# Point defects in crystals that contain thorium: gap between filled and empty levels and maximum shift of a host atom

The table below lists the gap between filled and empty levels and maximum shift of a host atom of 7 point defects in crystals that contain thorium, as calculated with PBEsol in the unnamed code.

| crystal | crystal structure | defect | gap between filled and empty levels (eV) | max. shift of a host atom (Å) |
|---|---|---|---|---|
| ThHf2O6 | P-31m | Hf interstitial, cell of 28 atoms | 0.050 | 0.273 |
| ThTi2O6 | C2/c | H interstitial, cell of 37 atoms | 0.141 | 0.329 |
| Th2SeN2 | I4/mmm | Se vacancy, cell of 24 atoms | 0.379 | 0.049 |
| ThHfSi2O8 | I-4m2 | Si vacancy (site 1 of 2), cell of 35 atoms | 2.921 | 0.590 |
| ThO2 | Pnma | Li interstitial, cell of 25 atoms | 0.000 | 0.291 |
| Th2CeO6 | Immm | Th vacancy, cell of 35 atoms | 0.000 | 0.163 |
| ThCs2Cl6 | P-3m1 | Cl interstitial, cell of 28 atoms | 0.000 | 0.465 |

No clear tendency links the gap between filled and empty levels with the maximum shift of a host atom in this set of crystals.